In the following table, 12 crystals of the Cu3Au type are compared by their lattice parameter a and minimum optical phonon frequency. These values come from calculations with LDA in the unnamed plane-wave code. The mean atomic mass does not come from the calculations, since it is fixed by the chemical formula.

```
crystal  a (Å)  mean atomic mass (u)  min. optical phonon at Γ (cm⁻¹)
GaAg3    3.983                 98.33                             94.4
NbPt3    3.928                169.54                            109.2
TaPt3    3.927                191.55                            106.3
TiPt3    3.873                158.28                            108.3
GaPt3    3.864                163.74                             95.4
AlPt3    3.849                153.06                            104.4
CrPt3    3.833                159.31                            125.7
FePt3    3.826                160.27                            114.0
NiPt3    3.798                160.98                            125.7
GaCu3    3.591                 65.09                            161.2
GaNi3    3.490                 61.45                            185.1
Ni3Cu    3.444                 59.91                            214.2
```

In most cases, a crystal with a higher minimum optical phonon frequency has a smaller lattice parameter a. NbPt3 and GaPt3 go against this tendency. NbPt3 has the higher minimum optical phonon frequency of the two (109.2 cm⁻¹ against 95.4 cm⁻¹), but its lattice parameter a (3.928 Å) is larger than that of GaPt3 (3.864 Å).